Below are calculated values of the maximum shift of a host atom, outward shift of the neighbours and defect formation energy for 8 zinc vacancies. The method throughout was PBEsol, run in GPAW.

| crystal | crystal structure | defect | max. shift of a host atom (Å) | mean outward shift of neighbours (Å) | defect formation energy (eV) |
|---|---|---|---|---|---|
| ZnS | Imm2 | Zn vacancy, +0.75% biaxial strain in the (110) plane, cell of 31 atoms | 0.070 | -0.1 | 4.133 |
| CaZn2P2 | P-3m1 | Zn vacancy, cell of 29 atoms | 0.115 | 0.0 | 2.292 |
| MgZn2O3 | C2/m | Zn vacancy (site 2 of 2), cell of 23 atoms | 0.129 | 0.1 | 4.300 |
| NaZn13 | Fm-3c | Zn vacancy (10-fold site), cell of 27 atoms | 0.164 | -0.1 | 1.082 |
| Zn3CdSe2S2 | Cmm2 | Zn vacancy (site 2 of 2), cell of 31 atoms | 0.237 | -0.1 | 3.458 |
| ZnCdTeSe | P3m1 | Zn vacancy, cell of 35 atoms | 0.262 | -0.2 | 2.463 |
| Zn5CdS6 | P3m1 | Zn vacancy (site 2 of 5), cell of 35 atoms | 0.276 | -0.1 | 4.015 |
| ZnCdO2 | P3m1 | Zn vacancy (site 3 of 3), cell of 35 atoms | 0.372 | 0.3 | 5.315 |

Maximum shift of a host atom runs from 0.070 Å for the Zn vacancy in ZnS up to 0.372 Å for the Zn vacancy in ZnCdO2. In this table there is no clear relation between defect formation energy and maximum shift of a host atom. Splitting the table, the 4 crystals that contain cadmium average 0.287 Å in maximum shift of a host atom, and the rest average 0.120 Å.